Results for crystals of space group Pm-3m: Grüneisen parameter, mean nearest-neighbour distance, linear thermal expansion coefficient at 300 K and shear modulus

For this report I calculated the Grüneisen parameter, mean nearest-neighbour distance, linear thermal expansion coefficient at 300 K and shear modulus of 14 crystals of space group Pm-3m with PBEsol, using VASP 6.6.1, and the results are collected in the table.

```json
[
  {"crystal": "Sc4AsP3", "Grüneisen parameter at 300 K": 1.464, "mean nearest-neighbour distance (Å)": 2.6481, "linear thermal expansion at 300 K (×10⁻⁶/K)": 9.7, "shear modulus (GPa)": 63.8},
  {"crystal": "Ti3CdC", "Grüneisen parameter at 300 K": 1.281, "mean nearest-neighbour distance (Å)": 2.2696, "linear thermal expansion at 300 K (×10⁻⁶/K)": 6.5, "shear modulus (GPa)": 108.7},
  {"crystal": "Ba4TeS3", "Grüneisen parameter at 300 K": 1.670, "mean nearest-neighbour distance (Å)": 3.2565, "linear thermal expansion at 300 K (×10⁻⁶/K)": 15.8, "shear modulus (GPa)": 23.3},
  {"crystal": "KNa3Cl4", "Grüneisen parameter at 300 K": 1.859, "mean nearest-neighbour distance (Å)": 2.9053, "linear thermal expansion at 300 K (×10⁻⁶/K)": 43.0, "shear modulus (GPa)": 13.2},
  {"crystal": "Ca4Se3S", "Grüneisen parameter at 300 K": 1.501, "mean nearest-neighbour distance (Å)": 2.9100, "linear thermal expansion at 300 K (×10⁻⁶/K)": 14.7, "shear modulus (GPa)": 36.2},
  {"crystal": "ZrTa3C4", "Grüneisen parameter at 300 K": 1.847, "mean nearest-neighbour distance (Å)": 2.2464, "linear thermal expansion at 300 K (×10⁻⁶/K)": 5.3, "shear modulus (GPa)": 225.6},
  {"crystal": "Ba3SrS4", "Grüneisen parameter at 300 K": 1.491, "mean nearest-neighbour distance (Å)": 3.1277, "linear thermal expansion at 300 K (×10⁻⁶/K)": 13.5, "shear modulus (GPa)": 27.5},
  {"crystal": "NiIr3Si8", "Grüneisen parameter at 300 K": 1.653, "mean nearest-neighbour distance (Å)": 2.3689, "linear thermal expansion at 300 K (×10⁻⁶/K)": 7.2, "shear modulus (GPa)": 47.4},
  {"crystal": "Y4AsP3", "Grüneisen parameter at 300 K": 1.443, "mean nearest-neighbour distance (Å)": 2.8202, "linear thermal expansion at 300 K (×10⁻⁶/K)": 9.2, "shear modulus (GPa)": 60.6},
  {"crystal": "La4Bi3Sb", "Grüneisen parameter at 300 K": 1.493, "mean nearest-neighbour distance (Å)": 3.2645, "linear thermal expansion at 300 K (×10⁻⁶/K)": 10.7, "shear modulus (GPa)": 28.4},
  {"crystal": "Mg8Ge3Sn", "Grüneisen parameter at 300 K": 1.387, "mean nearest-neighbour distance (Å)": 2.7841, "linear thermal expansion at 300 K (×10⁻⁶/K)": 15.6, "shear modulus (GPa)": 38.1},
  {"crystal": "Rb4IBr3", "Grüneisen parameter at 300 K": 1.688, "mean nearest-neighbour distance (Å)": 3.4908, "linear thermal expansion at 300 K (×10⁻⁶/K)": 41.9, "shear modulus (GPa)": 6.4},
  {"crystal": "Ca3PbTe4", "Grüneisen parameter at 300 K": 1.670, "mean nearest-neighbour distance (Å)": 3.1765, "linear thermal expansion at 300 K (×10⁻⁶/K)": 17.1, "shear modulus (GPa)": 23.9},
  {"crystal": "Ti3AlB", "Grüneisen parameter at 300 K": 1.148, "mean nearest-neighbour distance (Å)": 2.2909, "linear thermal expansion at 300 K (×10⁻⁶/K)": 6.4, "shear modulus (GPa)": 104.6}
]
```

As far as I can see, the linear thermal expansion coefficient at 300 K tends to be smaller where the shear modulus is higher, with some exceptions. I noticed at least one case that does not fit. With 63.8 GPa, the shear modulus of Sc4AsP3 is higher than the 47.4 GPa of NiIr3Si8, but the linear thermal expansion coefficient at 300 K of Sc4AsP3 is larger, at 9.7 ×10⁻⁶/K against 7.2 ×10⁻⁶/K. Of all the crystals in the table, ZrTa3C4 has the highest shear modulus (225.6 GPa) and Rb4IBr3 the lowest (6.4 GPa).